The table lists the mean nearest-neighbour distance, minimum optical phonon frequency and maximum zone-centre phonon frequency without LO shift of 9 crystals that contain lead, calculated with PET-OMAD-S in UPET.

```
crystal       structure  mean nearest-neighbour distance (Å)  min. optical phonon at Γ (cm⁻¹)  max. phonon at Γ, no LO shift (cm⁻¹)
Pb3Sb                Pm                                 3.33                             15.6                                  73.8
RbPbI2Br         P4/mmm                                 3.27                            -30.9                                  97.2
AuPdPb8            C222                                 2.89                             24.9                                 126.8
K2PbAs2            Ibam                                 2.97                             30.7                                 190.8
SnPb4Te2S3         I4mm                                 2.91                            -30.6                                 202.8
SnPb4S5            Immm                                 2.92                            -70.3                                 214.0
ZnPb5SeS5            P2                                 2.65                            -27.7                                 255.2
Ca3Nb4Pb3S16       C2/m                                 2.38                            -68.2                                 476.0
Si3PbC4            P3m1                                 1.92                             84.0                                 882.0
```

The data give no clear link between the mean nearest-neighbour distance and the minimum optical phonon frequency. For the 4 crystals that contain sulfur, the mean minimum optical phonon frequency is -49.2 cm⁻¹, compared with 24.9 cm⁻¹ for the others. Convention for the table: an imaginary phonon frequency is reported as a negative number. Its presence means the structure, in this form, is not stable.